The table below lists the volume per atom and effective electron mass of 8 crystals of space group I222. All values were calculated with PBEsol in VASP 6.6.1.

| crystal | volume per atom (Å³) | electron mass (mₑ) |
|---|---|---|
| MgZnSi2O6 | 14.1 | 0.5 |
| CaAg2SiS4 | 20.4 | 0.3 |
| ZrHf4SnO12 | 24.3 | 0.9 |
| GaTlS2 | 22.8 | 0.3 |
| KNaAlGaTe4 | 29.5 | 0.3 |
| Na4ZnCdS4 | 22.1 | 0.2 |
| CaAu2SiS4 | 22.2 | 0.3 |
| LiInAg6S4 | 22.6 | 1.2 |

The effective electron mass does not follow the volume per atom in any clear way here.